Crystals of space group Cmmm: shear modulus and mean nearest-neighbour distance

This table covers 12 crystals of space group Cmmm. Its columns hold the shear modulus and mean nearest-neighbour distance, which we obtain from EAM calculations in LAMMPS.

| crystal | shear modulus (GPa) | mean nearest-neighbour distance (Å) |
|---|---|---|
| Al7Co | 36.3 | 2.7645 |
| Al14NiPt | 36.9 | 2.7856 |
| Fe5Co3Ni2 | 44.3 | 2.5116 |
| Fe4Ni3Pt | 48.1 | 2.4973 |
| Fe2NiPt | 49.3 | 2.5451 |
| NiCu7 | 54.3 | 2.5408 |
| NiCu9Pt2 | 57.5 | 2.5229 |
| Fe2Ni5Pt | 63.1 | 2.4864 |
| CoNiCu2 | 68.1 | 2.5160 |
| TaMo | 92.5 | 2.7795 |
| CoW7 | 135.8 | 2.7098 |
| WMo | 140.0 | 2.7391 |

Knowing the shear modulus of a crystal in this table tells us little about its mean nearest-neighbour distance. The mean nearest-neighbour distance is largest for Al14NiPt and smallest for Fe2Ni5Pt: 2.7856 Å against 2.4864 Å.